Calculations with PBE in CP2K were carried out for 6 crystals of four elements. The resulting shear modulus and formation energy are summarized in the table.

| crystal | shear modulus (GPa) | formation energy (eV/atom) |
|---|---|---|
| CsPbICl2 (P4/mmm) | 8.51 | -1.44 |
| Ba2ZrHfO6 (P4/mmm) | 99.16 | -3.37 |
| BaSrZr2O6 (I-42m) | 87.97 | -3.29 |
| CdHg2Te2Se (P3m1) | 12.64 | -0.29 |
| HfGe2SnO8 (C222) | 56.04 | -1.90 |
| Cs2Sn4Br5Cl5 (Cm) | 4.97 | -1.27 |

The highest formation energy in the table is found for CdHg2Te2Se (-0.29 eV/atom), and the lowest formation energy for Ba2ZrHfO6 (-3.37 eV/atom). In most cases, the formation energy is lower where the shear modulus is higher.

The tendency does not hold for CdHg2Te2Se and CsPbICl2. With a shear modulus of 12.64 GPa, CdHg2Te2Se exceeds CsPbICl2 (8.51 GPa), but its formation energy, -0.29 eV/atom, is higher than that of CsPbICl2, -1.44 eV/atom. When the table is divided into the 3 crystals that contain oxygen and the others, mean formation energies of -2.85 eV/atom and -1.00 eV/atom are found, respectively.

It should be kept in mind that such calculations do not establish whether each of these crystals can be synthesized. Some are known only as computed structures.